The data set covers 7 crystals of three elements. Their volume per atom, density of states near the Fermi level and formation energy are computed values, from PBE calculations run in VASP. Unlike the other columns, the mean atomic mass comes straight from the composition and involves no calculation of the crystal.

| crystal | volume per atom (Å³) | mean atomic mass (u) | DOS within 0.2 eV of the Fermi level (states/eV per atom) | formation energy (eV/atom) |
|---|---|---|---|---|
| LaRuSi3 (I4mm) | 18.22 | 65 | 0.4 | -0.7123 |
| Na3SeS2 (P4/mmm) | 20.04 | 35 | 0.3 | -0.5979 |
| BaCu2As2 (C2/m) | 21.15 | 83 | 0.5 | -0.5112 |
| KMnP (P4/nmm) | 25.59 | 42 | 0.7 | -0.4508 |
| TiRu4Mo3 (Cmmm) | 14.76 | 92 | 0.6 | -0.1561 |
| AuPdSn8 (C222) | 25.63 | 125 | 0.4 | -0.1522 |
| NiAg5Sn2 (Pm) | 18.28 | 104 | 0.4 | 0.0216 |

At 25.63 Å³, the volume per atom of AuPdSn8 is the largest in the table, whereas that of TiRu4Mo3, at 14.76 Å³, is the smallest. Sorting by volume per atom does not bring the values of formation energy into any recognisable order. For KMnP and AuPdSn8, the volume per atom is much the same, 25.59 Å³ as against 25.63 Å³. The formation energy is not: -0.4508 eV/atom for KMnP and -0.1522 eV/atom for AuPdSn8.